# Computed density of states near the Fermi level and work function for films with (100) faces

The table below lists the density of states near the Fermi level and work function of 10 films with (100) faces, calculated with r2SCAN in VASP 6.6.1.

| crystal | crystal structure | film | DOS within 0.2 eV of the Fermi level (states/eV per atom) | work function (eV) |
|---|---|---|---|---|
| VNi2(100) | Immm | 6.2 Å | 1.1 | 4.403 |
| ThNi(100) | Pnma | 13.9 Å | 0.9 | 2.614 |
| ThPt2Si2(100) | P4/nmm | 4.3 Å | 0.7 | 4.309 |
| W5Mo(100) | C2/m | 14.2 Å | 0.7 | 4.160 |
| ThPt2B2C(100) | I4/mmm | 7.6 Å | 0.6 | 4.414 |
| V3B2(100) | P4/mbm | 11.4 Å | 0.6 | 4.093 |
| NiCu6(100) | C2/m | 12.4 Å | 0.4 | 4.623 |
| Cu2SnTe3(100) | Imm2 | 6.5 Å | 0.4 | 4.894 |
| VO2(100) | Pnma | 18.5 Å | 0.3 | 5.952 |
| LuCoCuP2(100) | I-4m2 | 3.8 Å | 0.3 | 4.543 |

Start with the extremes: the work function is largest for VO2(100), at 5.952 eV, and smallest for ThNi(100), at 2.614 eV. As a rule, the larger the work function, the lower the density of states near the Fermi level, though not without exceptions. V3B2(100) and VNi2(100) break the rule: VNi2(100) has a larger work function (4.403 eV against 4.093 eV) and still a higher density of states near the Fermi level (1.1 states/eV per atom against 0.6 states/eV per atom). Take one more pair, Cu2SnTe3(100) and LuCoCuP2(100). The work function is 4.894 eV for Cu2SnTe3(100) and 4.543 eV for LuCoCuP2(100), so Cu2SnTe3(100) has the larger work function. Still, the density of states near the Fermi level of Cu2SnTe3(100) (0.4 states/eV per atom) is higher than that of LuCoCuP2(100) (0.3 states/eV per atom). A similar work function does not mean a similar density of states near the Fermi level. VNi2(100) and ThPt2B2C(100) have a work function of 4.403 eV and 4.414 eV, but a density of states near the Fermi level of 1.1 states/eV per atom and 0.6 states/eV per atom. The 3 crystals that contain thorium have a mean work function of 3.779 eV, the others one of 4.667 eV.